On the density, band gap and lattice parameter a of crystals of space group R-3c

We calculated the density, band gap and lattice parameter a of 8 crystals of space group R-3c with LDA, running CP2K, and the values are set out in the table below.

```
crystal,density (g/cm³),band gap (eV),a (Å)
Ti2O3,4.818,0.00,4.9943
NaNO3,2.483,2.99,5.0159
Sc2O3,4.091,4.19,5.2700
NaMoO3,4.959,0.00,5.4013
Mn2S3,4.896,0.00,5.5964
Fe2S3,5.358,0.00,5.7122
ScBS3,2.780,1.12,5.8769
Al2S3,2.985,2.36,5.9832
```

The values of the lattice parameter a spanned the range between Ti2O3, with 4.9943 Å, and Al2S3, with 5.9832 Å. The values of the band gap were scattered without a clear pattern when set against the lattice parameter a. The 4 crystals that contain sulfur had a mean lattice parameter a of 5.7922 Å, the others one of 5.1704 Å. Measured band gaps are usually larger than those calculated with LDA.